The following table gives calculated formation energy and volume per atom for 9 crystals that contain silicon. The calculations used PBEsol and were carried out in Quantum ESPRESSO.

| crystal | formation energy (eV/atom) | volume per atom (Å³) |
|---|---|---|
| SrCa6Si (P4/mmm) | -0.0328 | 34.664 |
| Si4Ge5Sn (I-4m2) | 0.0475 | 22.529 |
| CdSiP2 (R3m) | 0.0048 | 21.513 |
| Zr6SiSnB (P-62c) | -0.5806 | 19.234 |
| TiSiO4 (P2) | -2.9489 | 15.875 |
| NiIr4Si10 (I4/m) | -0.5455 | 14.762 |
| Co2Ni2RuSi10 (R3m) | -0.4919 | 13.089 |
| NiPdSi (P6_3/mmc) | -0.5541 | 12.245 |
| Zr3Si2O10 (C2/m) | -3.0405 | 11.618 |

In most rows, a higher formation energy is paired with a larger volume per atom. Treat this as a tendency, not a rule. A counterexample: Co2Ni2RuSi10 (formation energy -0.4919 eV/atom, volume per atom 13.089 Å³) and Zr6SiSnB (formation energy -0.5806 eV/atom, volume per atom 19.234 Å³). The formation energy of Co2Ni2RuSi10 is higher, yet its volume per atom is smaller. Group the rows into the 3 crystals that contain nickel and the rest. The first group has a mean volume per atom of 13.365 Å³, the second a mean of 20.905 Å³.